# Minimum direct gap, ionisation energy and electron affinity calculated for films that contain tin

For each of 9 films that contain tin, the following table gives the minimum direct gap, ionisation energy and electron affinity as calculated with revTPSS in VASP 6.6.1. All crystal structures were relaxed beforehand with r2SCAN.

| crystal | crystal structure | film | minimum direct gap (eV) | ionisation energy (eV) | electron affinity (eV) |
|---|---|---|---|---|---|
| SnO2(100) | rutile | 12.1 Å | 1.69 | 8.029 | 6.342 |
| GeSnO4(100) | P-42_1m | 9.2 Å | 1.88 | 7.949 | 6.070 |
| HfSnO4(110) | I4_1md | 9.7 Å | 2.61 | 7.801 | 5.223 |
| TiSnS4(110) | Imma | 5.0 Å | 1.03 | 6.095 | 5.068 |
| Sn3Te2Se(11-20) | P-3m1 | 8.7 Å | 0.78 | 4.574 | 3.870 |
| Cs2SnCl6(111) | Fm-3m | 18.6 Å | 3.09 | 6.874 | 3.780 |
| Sn3TeSe2(11-20) | P-3m1 | 8.7 Å | 0.89 | 4.555 | 3.771 |
| Mg3SnPb2Se6(010) | C2/m | 18.5 Å | 0.49 | 3.995 | 3.501 |
| SnPb2Se3(11-20) | P-3m1 | 8.6 Å | 1.08 | 4.379 | 3.485 |

With 8.029 eV, SnO2(100) shows the highest ionisation energy in the table, while the lowest ionisation energy, 3.995 eV, belongs to Mg3SnPb2Se6(010). Crystals with a higher ionisation energy tend to have a larger electron affinity as well.

This does not hold for Cs2SnCl6(111) compared with TiSnS4(110). With a higher ionisation energy, 6.874 eV versus 6.095 eV, Cs2SnCl6(111) nonetheless has a smaller electron affinity, 3.780 eV versus 5.068 eV. Splitting the table into the 4 crystals that contain selenium and the rest gives mean values of ionisation energy of 4.376 eV and 7.350 eV, respectively.